### Point defects in crystals that contain indium: density of states near the Fermi level and change in volume per atom

What follows is a table of density of states near the Fermi level and change in volume per atom for 10 point defects in crystals that contain indium, computed with PBEsol in VASP 6.6.1.

```
crystal      crystal structure                                            defect  DOS within 0.4 eV of the Fermi level (states/eV per atom)  change in volume (%)
In2AsP                    R-3m                                            25% Si                                                        0.4                -0.355
AlInCu                    Ima2                                            25% Zn                                                        0.4                -0.317
InAu3                     Pmmn                                          12.5% Ga                                                        0.3                -0.777
In2SbP                     R3m                        Sn-doped, cell of 28 atoms                                                        0.1                -0.211
In2CO                    P-6m2                         N-doped, cell of 32 atoms                                                        0.1                 0.055
Mg10InAs                  Amm2                                             5% Cd                                                        0.4                -0.610
In2TeC                     R3m                                            25% Zn                                                        0.3                -6.525
LuIn3               Cu3Au type                        Zr-doped, cell of 32 atoms                                                        0.4                -0.721
InAg3Au                    R3m  25% Hg, +1.5% biaxial strain in the (0001) plane                                                        0.3                 0.873
In2Au3Pd6Bi             I4/mmm                        Cd-doped, cell of 24 atoms                                                        0.4                 0.745
```

For In2TeC with 25% Zn the change in volume per atom is -6.525 %, the smallest in the set, whereas InAg3Au with 25% Hg reaches 0.873 %, the largest. No clear trend links change in volume per atom to density of states near the Fermi level in this set.